Estimated Vickers hardness, transverse speed of sound and formation energy results for crystals that contain gallium

All values in this table were calculated with MACE-MPA-0, using MACE. It covers the estimated Vickers hardness, transverse speed of sound and formation energy of 10 crystals that contain gallium.

| crystal | estimated Vickers hardness (GPa) | transverse speed of sound (km/s) | formation energy (eV/atom) |
|---|---|---|---|
| Ga3As2P (Imm2) | 5.99 | 2.9 | -0.384 |
| Ga8As4P3N (R3m) | 5.54 | 2.8 | -0.305 |
| AlGaInSb3 (P3m1) | 3.33 | 2.1 | -0.136 |
| Al2Ga6As7P (Cm) | 5.38 | 2.8 | -0.396 |
| GaInSbAs (Pmm2) | 3.30 | 2.0 | -0.188 |
| AlGa2P3 (P3m1) | 6.31 | 3.5 | -0.496 |
| Ga4In4As5P3 (P3m1) | 4.07 | 2.4 | -0.273 |
| Ga3In2As5 (C2) | 3.81 | 2.2 | -0.295 |
| Al2GaSb2As (Imm2) | 4.07 | 2.5 | -0.230 |
| AlGaB4N6 (Pm) | 22.55 | 6.0 | -0.795 |

In most cases, the crystals with the higher transverse speed of sound showed the lower formation energy. Against the tendency, Al2GaSb2As shows a higher transverse speed of sound than Ga3In2As5 (2.5 km/s vs. 2.2 km/s), while its formation energy is higher (-0.230 eV/atom vs. -0.295 eV/atom).